This entry covers 9 crystals of the Cu3Au type that contain phosphorus. Their density and volume per atom were calculated with PBE, using VASP 6.6.1. The mean atomic mass needs no calculation. The formula fixes it.

```
crystal  mean atomic mass (u)  density (g/cm³)  volume per atom (Å³)
BeP3                       25              3.2                  13.2
Si3P                       29              3.3                  14.7
Ca3P                       38              2.3                  27.1
AlP3                       30              3.3                  15.0
PC3                        17              3.2                   8.7
CuP3                       39              4.5                  14.3
BP3                        26              3.4                  12.7
GaP3                       41              4.2                  15.9
Zn3P                       57              6.0                  15.6
```

Ca3P has the largest volume per atom in the table, at 27.1 Å³. PC3 has the smallest, at 8.7 Å³. In this table, the mean atomic mass tends to be higher where the volume per atom is larger. Ca3P and Zn3P do not fit the tendency. The volume per atom is 27.1 Å³ for Ca3P and 15.6 Å³ for Zn3P. The mean atomic mass is 38 u for Ca3P and 57 u for Zn3P, so the mean atomic mass of Ca3P is lower. BP3 12.7 Å³, AlP3 15.0 Å³, GaP3 15.9 Å³: one element is replaced by the one below it in the same group. The volume per atom goes up every time.